Below are the mean nearest-neighbour distance and formation energy of 10 crystals of space group R-3c, each calculated with PBEsol using VASP.

| crystal | mean nearest-neighbour distance (Å) | formation energy (eV/atom) |
|---|---|---|
| LiPO3 | 1.62 | -2.11 |
| VBO3 | 1.51 | -2.39 |
| Zn3CuSbO6 | 1.98 | -1.15 |
| HgGeO3 | 1.99 | -1.09 |
| Ga2S3 | 2.38 | -0.57 |
| Cs6Br4O | 3.13 | -1.70 |
| Al5Cu | 2.78 | 0.02 |
| Al2O3 | 1.86 | -3.15 |
| HgPbO3 | 2.19 | -0.67 |
| Al5Ir | 2.68 | -0.26 |

The largest mean nearest-neighbour distance in the table belongs to Cs6Br4O, at 3.13 Å, and the smallest to VBO3, at 1.51 Å. I see a tendency for a higher formation energy to go with a larger mean nearest-neighbour distance. It is not without exceptions. I note an exception in Ga2S3 and Cs6Br4O. The formation energy is -0.57 eV/atom for Ga2S3 and -1.70 eV/atom for Cs6Br4O, and the mean nearest-neighbour distance is 2.38 Å and 3.13 Å, so the mean nearest-neighbour distance of Ga2S3 is smaller.